Antimony-doped crystals and their substitution energy, maximum atomic spin moment and distance to the site's neighbours

We calculated the substitution energy, maximum atomic spin moment and distance to the site's neighbours of 8 antimony-doped crystals with rev-vdW-DF2, using VASP. The results are given in the table.

```
crystal,crystal structure,defect,substitution energy (eV),max. spin moment of an atom (μB),mean distance to neighbours (Å)
CrPtSe4,P-3m1,"Sb-doped, cell of 24 atoms",0.875,2.8,2.7583
VSnSe2S2,P-3m1,"Sb-doped, cell of 24 atoms",0.984,1.2,2.6133
VMoTe3Se,P3m1,"Sb-doped, cell of 24 atoms",1.089,0.8,2.7608
PbHClO,Pnma,"Sb-doped, cell of 32 atoms",1.913,0.3,2.2148
VWTe2S2,P-6m2,"Sb-doped, cell of 24 atoms",2.954,0.9,2.6445
TiMoTeS3,P3m1,"Sb-doped, cell of 24 atoms",3.741,0.1,2.4965
VMoS4,P-6m2,"Sb-doped, cell of 24 atoms",4.455,0.0,2.5536
MoSe2,P6_3/mmc,"Sb-doped, cell of 24 atoms",4.603,0.2,2.6932
```

In general, a higher substitution energy goes with a smaller maximum atomic spin moment, with some exceptions. An exception is Sb-doped VWTe2S2. Its substitution energy is higher than that of Sb-doped VMoTe3Se (2.954 eV against 1.089 eV), but its maximum atomic spin moment is larger: 0.9 μB against 0.8 μB. For the 4 crystals that contain molybdenum, the mean substitution energy is 3.472 eV, against 1.681 eV for the rest. Of all entries, Sb-doped MoSe2 has the highest substitution energy (4.603 eV). Sb-doped CrPtSe4 has the lowest (0.875 eV). We consider neutral defects only. The energies assume that atoms are exchanged with the pure elements.